# Young's modulus, entropy at 298 K and maximum zone-centre phonon frequency without LO shift computed for a set of crystals of three elements

Computed values of the Young's modulus, entropy at 298 K and maximum zone-centre phonon frequency without LO shift are given for 9 crystals of three elements. We used PBEsol within VASP 6.6.1.

```
crystal            Young's modulus (GPa)  entropy at 298 K (J/(K·mol of atoms))  max. phonon at Γ, no LO shift (cm⁻¹)
YAg2Sn (Heusler)                   52.32                                  46.68                                 156.4
NiBiSe (P2_13)                    119.11                                  38.45                                 206.6
SrCd2Si2 (I4/mmm)                  73.48                                  38.37                                 417.8
AlRu2W (Heusler)                  161.96                                  31.50                                 315.0
LiIO3 (P6_3)                       67.55                                  21.51                                 777.1
Ca2CuO3 (Immm)                    173.16                                  21.49                                 658.4
LiTaO3 (P6_322)                   296.72                                  16.94                                 858.3
CuBO2 (I-42d)                     207.22                                  16.32                                 915.8
ScB2C2 (P4/mbm)                   294.63                                  11.52                                1420.6
```

Among these crystals, the maximum zone-centre phonon frequency without LO shift is highest for ScB2C2 (1420.6 cm⁻¹). It is lowest for YAg2Sn (156.4 cm⁻¹). We observe an inverse trend between the entropy at 298 K and the maximum zone-centre phonon frequency without LO shift. Exceptions may occur. Compare SrCd2Si2 with AlRu2W. The entropy at 298 K is higher for SrCd2Si2 (38.37 J/(K·mol of atoms) against 31.50 J/(K·mol of atoms)). The maximum zone-centre phonon frequency without LO shift is higher for SrCd2Si2 (417.8 cm⁻¹ against 315.0 cm⁻¹).